The table below lists density and band gap for 18 crystals that contain arsenic, all calculated with r2SCAN in VASP 6.6.1.

```
crystal        structure  density (g/cm³)  band gap (eV)
Nb2AsP                Cc            7.235           0.00
In4SbAsP2             Cm            5.200           0.00
Ga4Sb2AsP           P3m1            5.189           0.00
In3As2N             Imm2            5.998           0.00
In6BAs2P5           I4mm            5.697           0.00
HfAs           rock salt           10.740           0.00
GaInAsP3            P3m1            4.287           0.00
AlIn2As2N          I-4m2            5.341           0.00
RuSbAs            Pmn2_1            8.610           0.17
GaInAs2             Aem2            5.450           0.39
In3AsP2             P3m1            5.004           0.61
Cd4SiGe3As4P4         P1            4.943           0.86
Al3Ga3Sb2As4          Cm            4.648           1.04
Ga4As3P             P3m1            5.015           1.09
Li7VAs4             C2/c            3.108           1.17
Al3In3As5P            Cm            4.596           1.23
LiBeAs          P6_3/mmc            3.215           1.71
Al2AsP               R3m            3.067           1.72
```

- Mostly, the crystals with a larger band gap show a lower density.
- Not every crystal follows the trend. For GaInAs2 the band gap is 0.39 eV, larger than the 0.00 eV of GaInAsP3, and still its density (5.450 g/cm³) is higher than that of GaInAsP3 (4.287 g/cm³).
- The 4 crystals that contain aluminium have a mean band gap of 1.00 eV, the others one of 0.43 eV.

Some of the crystals listed exist only on paper, and calculations of this kind do not settle whether all of them can be made.